Calculated work function and density of states near the Fermi level for films with (001) faces

Let's start with the table. It has 7 films with (001) faces, and the work function and density of states near the Fermi level for each come from calculations with AM05 in Quantum ESPRESSO 7.5. The structures weren't relaxed again. They had been relaxed with PBEsol before.

```
crystal      crystal structure                    film  work function (eV)  DOS within 0.2 eV of the Fermi level (states/eV per atom)
HfN(001)             rock salt                   4.5 Å               2.957                                                      0.466
Ta(001)                    bcc                  11.5 Å               3.741                                                      1.085
WSi2(001)               I4/mmm                  15.6 Å               4.472                                                      0.362
CsSi(001)                 Cmcm                  11.7 Å               1.539                                                      0.311
Ag2Au3(001)                  –  7 Å, Ag at the surface               4.199                                                      0.273
VNiPt(001)                C2/c                   4.3 Å               4.884                                                      0.906
VO2(001)                rutile                   4.2 Å               4.636                                                      0.385
```

Knowing the work function of a crystal in this table doesn't really tell you much about its density of states near the Fermi level. The density of states near the Fermi level spans from 0.273 states/eV per atom for Ag2Au3(001) up to 1.085 states/eV per atom for Ta(001).